The lattice parameter c, volume per atom and Fermi velocity of 9 crystals of the NiAs type appear in the table that follows. They come from calculations with PBEsol, carried out in VASP. The mean atomic mass column is obtained from the formula alone, not from the computed results.

```
crystal  c (Å)  volume per atom (Å³)  mean Fermi velocity (×10⁵ m/s)  mean atomic mass (u)
LiAs     4.767                 16.06                           6.138                 40.93
CoSn     5.166                 16.44                           3.220                 88.82
AgAs     5.481                 19.39                           7.253                 91.40
MoSb     5.194                 20.88                           3.916                108.86
AgSb     5.519                 22.93                           8.146                114.81
TiBi     6.211                 23.12                           2.210                128.42
AgBi     5.563                 24.78                           9.034                158.43
InSb     7.306                 27.78                           9.044                118.29
YSb      7.414                 29.56                           5.218                105.33
```

No crystal in the table exceeds the lattice parameter c of YSb, which is 7.414 Å, and none falls below that of LiAs, which is 4.767 Å. The lattice parameter c and the volume per atom broadly rise together: the crystals with a larger lattice parameter c are, for the most part, those with a larger volume per atom. Compare AgAs with MoSb. The lattice parameter c of AgAs is larger (5.481 Å against 5.194 Å), while its volume per atom is smaller (19.39 Å³ against 20.88 Å³).